# Crystals that contain vanadium: elastic constant C11, elastic constant C33 and maximum zone-centre phonon frequency without LO shift

The following table holds 11 crystals that contain vanadium. For each of them the elastic constant C11, elastic constant C33 and maximum zone-centre phonon frequency without LO shift were calculated with PET-OMat-S+D3(BJ), and the program used was UPET.

```
crystal,structure,C11 (GPa),C33 (GPa),"max. phonon at Γ, no LO shift (cm⁻¹)"
V3In3N8,P-6,95,223,898
VInC2,P6_3mc,227,242,899
VAl3O6,R3,412,375,714
Li7VO6,R3,179,179,720
ZrVSnS6,P3m1,120,44,374
TaVMo2O11,R3m,152,69,993
V2Sn2SeS7,P3m1,114,42,387
VSnS4,P3m1,116,39,382
LuVS4,I4_1/amd,125,127,514
TaVO4,R-3m,432,334,679
V2WMoO10,P-4,106,34,964
```

Of all the crystals in the table, TaVMo2O11 has the highest maximum zone-centre phonon frequency without LO shift, 993 cm⁻¹, and ZrVSnS6 the lowest, 374 cm⁻¹. Knowing the elastic constant C33 of a crystal in this table tells us little about its maximum zone-centre phonon frequency without LO shift. Of the crystals in the table, 4 contain sulfur. Their mean maximum zone-centre phonon frequency without LO shift is 414 cm⁻¹, while that of the others is 838 cm⁻¹.